Single layers: ionisation energy and electron affinity

Calculations with HSE06@PBE in GPAW give the ionisation energy and electron affinity of the 10 single layers shown in the table. These calculations start from structures relaxed with PBE.

```
crystal     ionisation energy (eV)  electron affinity (eV)
AlBN2                        6.288                   1.694
SiGeSn2Se8                   6.186                   5.636
AlB3N4                       6.419                   1.290
BaBiS2F                      5.793                   4.368
BiAsTeSe2                    5.905                   4.778
BN                           6.636                   0.985
GaN                          6.212                   2.805
GaIn3Se4                     6.274                   4.556
AlN                          6.227                   2.179
Bi2Te2O                      5.437                   4.413
```

Reading down the ionisation energy column, the highest value is that of BN, 6.636 eV, and the lowest value is that of Bi2Te2O, 5.437 eV. The electron affinity and the ionisation energy tend to run in opposite directions: where the electron affinity is larger, the ionisation energy is usually lower. An exception: SiGeSn2Se8 has a larger electron affinity than Bi2Te2O (5.636 eV and 4.413 eV), but the ionisation energy of SiGeSn2Se8, 6.186 eV, is higher than that of Bi2Te2O, 5.437 eV. Another counterexample follows from the values for GaIn3Se4 and BaBiS2F. The electron affinity is 4.556 eV for GaIn3Se4 and 4.368 eV for BaBiS2F, and the ionisation energy is 6.274 eV for GaIn3Se4 and 5.793 eV for BaBiS2F, so GaIn3Se4 has the larger electron affinity but its ionisation energy is higher. Of the crystals in the table, 3 contain bismuth. Their mean ionisation energy is 5.712 eV, against 6.320 eV for the others.